## Band gap and surface energy in films that contain lead

Here we look at 7 films that contain lead. The table shows their band gap and surface energy. We calculated these values with PBEsol, using VASP.

| crystal | crystal structure | film | band gap (eV) | surface energy (J/m²) |
|---|---|---|---|---|
| NaPb3(111) | Cu3Au type | 11.2 Å | 0.0 | 0.397 |
| SnPb2Se3(11-20) | P-3m1 | 10.7 Å | 0.0 | 0.485 |
| SnPb(100) | Pmma | 11.8 Å | 0.0 | 0.522 |
| MoPb2(0001) | P6_222 | 7.6 Å | 0.0 | 0.337 |
| PdPb2(101) | I4/mcm | 4.4 Å | 0.0 | 0.637 |
| PbBr2(100) | rutile | 10.6 Å | 2.5 | 0.149 |
| PbI2(001) | rutile | 4.7 Å | 2.5 | 0.129 |

Let us start with the surface energy. PdPb2(101) has the highest surface energy in the table, at 0.637 J/m². PbI2(001) has the lowest, at 0.129 J/m². A pattern appears when we sort by band gap. As the band gap becomes larger, the surface energy mostly becomes lower. Some crystals may break the pattern.